Data brief: mean nearest-neighbour distance, density of states near the Fermi level and density of crystals of three elements

This brief covers 12 crystals of three elements. Their mean nearest-neighbour distance, density of states near the Fermi level and density were calculated with PBE, run in GPAW 26.7.0. Mean atomic masses are given for reference and follow from the formulae.

| crystal | structure | mean nearest-neighbour distance (Å) | DOS within 0.2 eV of the Fermi level (states/eV per atom) | density (g/cm³) | mean atomic mass (u) |
|---|---|---|---|---|---|
| RbSbP2 | Fd-3m | 3.06 | 0.960 | 2.4 | 67.29 |
| Nb3W2Mo | P3m1 | 2.78 | 0.650 | 12.2 | 123.72 |
| PdPtTe2 | P-3m1 | 2.82 | 0.532 | 10.4 | 139.18 |
| InAuSb2 | P-4m2 | 2.74 | 0.524 | 7.0 | 138.83 |
| TiTaRe2 | P2/m | 2.69 | 0.521 | 15.8 | 150.31 |
| NbV2Si6 | C222 | 2.51 | 0.518 | 4.9 | 40.37 |
| NbGaTe2 | P-3m1 | 2.92 | 0.358 | 6.9 | 104.46 |
| LaRhGe3 | I4mm | 2.61 | 0.341 | 7.5 | 91.94 |
| Al4CuAg | P4/mmm | 2.54 | 0.331 | 4.3 | 46.56 |
| AlBP2 | C2/m | 2.01 | 0.258 | 2.8 | 24.93 |
| ZrHf2C3 | Immm | 2.33 | 0.143 | 10.5 | 80.71 |
| LiBC5 | Amm2 | 1.59 | 0.022 | 2.0 | 11.11 |

As a tendency, a higher mean atomic mass goes with a higher density. InAuSb2 and ZrHf2C3 run against this: InAuSb2 has the higher mean atomic mass (138.83 u against 80.71 u), yet its density is lower, 7.0 g/cm³ against 10.5 g/cm³. Although the atoms of InAuSb2 are heavier, each occupies 33.0 Å³, against 12.8 Å³ in ZrHf2C3. Since density is mean atomic mass divided by volume per atom, that makes InAuSb2 the less dense. Similarly, RbSbP2 has a higher mean atomic mass than NbV2Si6, at 67.29 u compared with 40.37 u, while its density is lower, at 2.4 g/cm³ compared with 4.9 g/cm³. RbSbP2 ends up less dense than NbV2Si6 even with its heavier atoms. The reason is the room they take up, 47.4 Å³ per atom against 13.5 Å³, since density is mean atomic mass over volume per atom. TiTaRe2 has the highest density (15.8 g/cm³), while LiBC5 has the lowest density (2.0 g/cm³).